This entry collects the maximum atomic spin moment and maximum gap near the Fermi level of 9 point defects in crystals that contain lithium. All values come from r2SCAN+rVV10 calculations run in VASP. The geometries are taken from an earlier relaxation carried out with r2SCAN.

<table>
<tr><th>crystal</th><th>crystal structure</th><th>defect</th><th>max. spin moment of an atom (μB)</th><th>max. gap near the Fermi level (eV)</th></tr>
<tr><td>Li14P2N6O3</td><td>P-3</td><td>N vacancy, cell of 24 atoms</td><td>0.066</td><td>1.85</td></tr>
<tr><td>LiBr</td><td>wurtzite</td><td>Br interstitial, cell of 37 atoms</td><td>0.348</td><td>3.57</td></tr>
<tr><td>Li3TaO4</td><td>I-43m</td><td>Zn-doped, cell of 32 atoms</td><td>0.410</td><td>3.30</td></tr>
<tr><td>RbLiSe</td><td>P4/nmm</td><td>Pt-doped, cell of 24 atoms</td><td>0.559</td><td>0.72</td></tr>
<tr><td>Li3ClO</td><td>Pm-3m</td><td>N-doped, cell of 40 atoms</td><td>0.560</td><td>4.19</td></tr>
<tr><td>LiNbO3</td><td>R3c</td><td>Zn-doped, cell of 40 atoms</td><td>0.707</td><td>2.19</td></tr>
<tr><td>Li6PBrO5</td><td>F-43m</td><td>P vacancy, cell of 51 atoms</td><td>1.032</td><td>3.94</td></tr>
<tr><td>LiIO3</td><td>P6_3</td><td>Co-doped, cell of 30 atoms</td><td>1.961</td><td>2.37</td></tr>
<tr><td>Li2MnN2</td><td>P-3m1</td><td>N vacancy, cell of 44 atoms</td><td>3.265</td><td>0.83</td></tr>
</table>

Within this table there is no discernible connection between the maximum atomic spin moment and the maximum gap near the Fermi level. With a maximum atomic spin moment of 0.559 μB for Pt-doped RbLiSe and 0.560 μB for N-doped Li3ClO, the two are close in this respect, whereas the maximum gap near the Fermi level is 0.72 eV for Pt-doped RbLiSe and 4.19 eV for N-doped Li3ClO. Separating out the 6 crystals that contain oxygen gives a mean maximum gap near the Fermi level of 2.97 eV for that group and 1.71 eV for the remainder.